## Minimum direct gap, effective hole mass and effective electron mass for a set of crystals that contain oxygen

We calculated the minimum direct gap, effective hole mass and effective electron mass of 11 crystals that contain oxygen with PBE in GPAW and give the results in the table. These values rest on structures relaxed earlier with PBEsol. Mean atomic masses are given for comparison. They follow from the formula and are not an output of the calculations.

<table>
<tr><th>crystal</th><th>structure</th><th>minimum direct gap (eV)</th><th>hole mass (mₑ)</th><th>electron mass (mₑ)</th><th>mean atomic mass (u)</th></tr>
<tr><td>YNbO4</td><td>P2_1</td><td>2.92</td><td>1.798</td><td>1.499</td><td>40.97</td></tr>
<tr><td>YAlO3</td><td>cubic perovskite</td><td>3.48</td><td>0.743</td><td>0.459</td><td>32.78</td></tr>
<tr><td>LaYO3</td><td>P-3m1</td><td>3.98</td><td>8.163</td><td>1.088</td><td>55.16</td></tr>
<tr><td>LuAlO3</td><td>P-3m1</td><td>3.18</td><td>0.980</td><td>0.371</td><td>49.99</td></tr>
<tr><td>ZrSi2GeO8</td><td>Pm</td><td>1.62</td><td>1.721</td><td>0.669</td><td>29.00</td></tr>
<tr><td>TeO2</td><td>P4_12_12</td><td>2.85</td><td>1.917</td><td>0.797</td><td>53.20</td></tr>
<tr><td>Al2O3</td><td>C2/m</td><td>4.97</td><td>4.132</td><td>0.380</td><td>20.39</td></tr>
<tr><td>LaAl2BiO6</td><td>I-42m</td><td>2.69</td><td>1.190</td><td>0.302</td><td>49.78</td></tr>
<tr><td>Sc2AlBiO6</td><td>Cm</td><td>2.26</td><td>1.235</td><td>1.065</td><td>42.19</td></tr>
<tr><td>Cu8SO3</td><td>P-42m</td><td>0.73</td><td>0.353</td><td>0.369</td><td>49.04</td></tr>
<tr><td>Bi2SeO2</td><td>I4/mmm</td><td>1.52</td><td>0.490</td><td>0.167</td><td>105.79</td></tr>
</table>

The effective hole mass ranges from 0.353 mₑ for Cu8SO3 up to 8.163 mₑ for LaYO3. Crystals with a larger effective hole mass mostly have a larger effective electron mass as well, though not in every case. Compare Al2O3 and Sc2AlBiO6: the effective hole mass is 4.132 mₑ for Al2O3 and 1.235 mₑ for Sc2AlBiO6, while the effective electron mass is 0.380 mₑ and 1.065 mₑ. So here the larger effective hole mass goes with the smaller effective electron mass. Averaged over the 3 crystals that contain yttrium, the effective hole mass is 3.568 mₑ. Over the rest it is 1.502 mₑ.